Ionisation energy, electron affinity and band gap calculated for sheets that contain selenium

The following table gathers 6 sheets that contain selenium. For each of them, the ionisation energy, electron affinity and band gap were obtained by calculation with AM05 in Quantum ESPRESSO 7.5. All crystal structures were first relaxed with a different method, namely PBE, and then used in these calculations.

```
crystal   ionisation energy (eV)  electron affinity (eV)  band gap (eV)
Sn2SeS                      4.46                    3.29           1.17
Ge2SeS                      4.71                    3.36           1.35
MoSe2                       5.30                    3.84           1.46
Mo3Se2S4                    5.65                    4.06           1.59
Hf3Se5S                     5.84                    4.85           0.99
SnSe2                       6.04                    5.26           0.77
```

The highest ionisation energy in the table belongs to SnSe2 (6.04 eV), the lowest to Sn2SeS (4.46 eV). Every crystal holds the same place in the ranking by electron affinity as in the ranking by ionisation energy.